## Lattice parameter a and band gap for a set of crystals of space group P-3

Calculations with PBEsol, carried out in the unnamed code, provide the lattice parameter a and band gap of the 6 crystals of space group P-3 listed in the table below.

```
crystal     a (Å)  band gap (eV)
K2Ge2Pb2O7  5.762           2.98
SrAl2Ge2O8  5.311           3.79
K2HfSb2S6   6.762           1.79
ThLi2N2     6.369           2.11
K2ZrSb2S6   6.771           1.54
K2TiSb2S6   6.626           0.80
```

In most cases, a larger band gap is accompanied by a smaller lattice parameter a. K2HfSb2S6 departs from this tendency: its band gap is larger than that of K2TiSb2S6 (1.79 eV against 0.80 eV), yet its lattice parameter a is larger (6.762 Å against 6.626 Å). The lattice parameter a ranges from 5.311 Å for SrAl2Ge2O8 to 6.771 Å for K2ZrSb2S6. The lattice parameter a does not vary monotonically along K2TiSb2S6 6.626 Å, K2ZrSb2S6 6.771 Å, K2HfSb2S6 6.762 Å, although only one element descends a group in this series.

The present calculations say nothing about whether each crystal can be synthesised, and certain of them exist only on paper.